Using UPET 0.3.1 with PET-OMAD-S, I obtained mean nearest-neighbour distance and density for 15 crystals that contain tantalum. These are listed in the table. I did not calculate the mean atomic mass. It is taken from the formula of each crystal.

\begin{tabular}{lrrrr}
\hline
crystal & structure & mean atomic mass (u) & mean nearest-neighbour distance (Å) & density (g/cm³) \\
\hline
TaNbS5 & I4mm & 62.0 & 2.3144 & 3.07 \\
Na2TaNbO6 & P4/mmm & 41.6 & 2.1348 & 5.61 \\
Li2TaVSe6 & R3 & 72.0 & 2.4237 & 5.88 \\
LaTaSiGeO8 & I-4m2 & 45.7 & 1.7922 & 6.17 \\
TaAl2 & P6\_222 & 78.3 & 2.7144 & 7.94 \\
Ti3Ta2Nb3C4 & P3m1 & 69.4 & 2.1444 & 8.61 \\
Ta3MoSe6 & R3 & 111.3 & 2.5466 & 9.48 \\
Ta2NbPC2 & Pm & 85.0 & 2.1869 & 10.29 \\
ZrTaC2 & R-3m & 74.0 & 2.2512 & 10.50 \\
TaVN2 & Pmm2 & 65.0 & 2.1222 & 11.26 \\
TaS & WC type & 106.5 & 2.4950 & 11.78 \\
TaMo & R-3m & 138.4 & 2.7494 & 14.06 \\
Ta3Hg & Cu3Au type & 185.9 & 2.9295 & 17.36 \\
Ta4W5 & P-3m1 & 182.6 & 2.7210 & 18.42 \\
Ta3Pt5W2 & P4/mmm & 188.6 & 2.7497 & 20.23 \\
\hline
\end{tabular}

The mean atomic mass and the mean nearest-neighbour distance tend to rise together: a higher mean atomic mass usually comes with a larger mean nearest-neighbour distance. Ta2NbPC2 and Li2TaVSe6 are an exception. Ta2NbPC2 has the higher mean atomic mass (85.0 u against 72.0 u). Yet its mean nearest-neighbour distance is smaller, at 2.1869 Å against 2.4237 Å. The largest mean nearest-neighbour distance in the table belongs to Ta3Hg (2.9295 Å), the smallest to LaTaSiGeO8 (1.7922 Å). These calculations do not show whether all of these crystals can be made, and some of them exist only on paper.